The values below are calculated, not measured. They give the minimum direct gaps of 11 crystals that contain oxygen, from PBEsol+U runs in Quantum ESPRESSO 7.5. The atomic positions and cells had been relaxed with PBEsol before these runs. The calculations do not give the mean atomic mass. We obtain it from the formula.

| crystal | structure | mean atomic mass (u) | minimum direct gap (eV) |
|---|---|---|---|
| Mg4TiSiO8 | F-43m | 22 | 4.9 |
| KLaTi2O6 | P4/mmm | 37 | 2.3 |
| ZnAlInO4 | R3m | 39 | 2.2 |
| Ti2GeSnO6 | P4/mmm | 38 | 1.7 |
| Sr2ZrTiO6 | I4/m | 41 | 3.0 |
| BaTi2SnO6 | P4/mmm | 45 | 1.8 |
| SrTi2SnO6 | P4/mmm | 40 | 1.9 |
| Sr2CuBrO2 | R-3m | 58 | 3.3 |
| Sr2ZrTiO6 | P4mm | 41 | 2.6 |
| ZrHf3O8 | I-42m | 63 | 4.5 |
| Sr3ZrTi2O9 | P-3m1 | 40 | 2.6 |

The minimum direct gap is largest for Mg4TiSiO8 (4.9 eV) and smallest for Ti2GeSnO6 (1.7 eV). Knowing the mean atomic mass of a crystal here does not tell us much about its minimum direct gap. Group the crystals that contain tin. There are 3 of them, with a mean minimum direct gap of 1.8 eV. The others average 3.2 eV.